## Computed degree of spin polarisation near the Fermi level and Fermi velocity of crystals of two elements

The table lists degree of spin polarisation near the Fermi level and Fermi velocity for 16 crystals of two elements. We compute every value with RPBE, running GPAW. We take the crystal structures as relaxed beforehand with PBEsol, and compute everything here on top of them.

```json
[
  {"crystal": "CeTe", "structure": "rock salt", "degree of spin polarisation (%)": 77.2, "mean Fermi velocity (×10⁵ m/s)": 0.947},
  {"crystal": "AlCo3", "structure": "Cu3Au type", "degree of spin polarisation (%)": 79.0, "mean Fermi velocity (×10⁵ m/s)": 1.680},
  {"crystal": "CrB2", "structure": "P6/mmm", "degree of spin polarisation (%)": 58.1, "mean Fermi velocity (×10⁵ m/s)": 2.568},
  {"crystal": "CoCu3", "structure": "Pmmm", "degree of spin polarisation (%)": 62.5, "mean Fermi velocity (×10⁵ m/s)": 3.097},
  {"crystal": "CoCu", "structure": "NiAs type", "degree of spin polarisation (%)": 66.8, "mean Fermi velocity (×10⁵ m/s)": 3.155},
  {"crystal": "Co2Ir", "structure": "CdI2 type", "degree of spin polarisation (%)": 18.0, "mean Fermi velocity (×10⁵ m/s)": 3.222},
  {"crystal": "CoCu", "structure": "WC type", "degree of spin polarisation (%)": 65.6, "mean Fermi velocity (×10⁵ m/s)": 3.381},
  {"crystal": "CoPd", "structure": "WC type", "degree of spin polarisation (%)": 73.0, "mean Fermi velocity (×10⁵ m/s)": 3.417},
  {"crystal": "Fe3Sn", "structure": "Fm-3m", "degree of spin polarisation (%)": 36.4, "mean Fermi velocity (×10⁵ m/s)": 3.480},
  {"crystal": "FeCu", "structure": "P4/mmm", "degree of spin polarisation (%)": 58.0, "mean Fermi velocity (×10⁵ m/s)": 3.521},
  {"crystal": "FeNi", "structure": "R-3m", "degree of spin polarisation (%)": 50.3, "mean Fermi velocity (×10⁵ m/s)": 3.539},
  {"crystal": "CrP2", "structure": "P6/mmm", "degree of spin polarisation (%)": 40.5, "mean Fermi velocity (×10⁵ m/s)": 4.008},
  {"crystal": "MnSe", "structure": "NiAs type", "degree of spin polarisation (%)": 3.0, "mean Fermi velocity (×10⁵ m/s)": 4.050},
  {"crystal": "CoIr2", "structure": "CdI2 type", "degree of spin polarisation (%)": 16.0, "mean Fermi velocity (×10⁵ m/s)": 4.655},
  {"crystal": "FeNi", "structure": "P4/mmm", "degree of spin polarisation (%)": 34.9, "mean Fermi velocity (×10⁵ m/s)": 4.785},
  {"crystal": "FePd", "structure": "P4/mmm", "degree of spin polarisation (%)": 57.2, "mean Fermi velocity (×10⁵ m/s)": 4.850}
]
```

When the degree of spin polarisation near the Fermi level goes up, the Fermi velocity mostly goes down. FePd breaks this: its degree of spin polarisation near the Fermi level is 57.2 % against 18.0 % for Co2Ir, so it has the higher degree of spin polarisation near the Fermi level, yet its Fermi velocity of 4.850 ×10⁵ m/s is higher than the 3.222 ×10⁵ m/s of Co2Ir. Of all these crystals, MnSe shows the lowest degree of spin polarisation near the Fermi level at 3.0 %, while AlCo3 reaches 79.0 %, the highest degree of spin polarisation near the Fermi level here.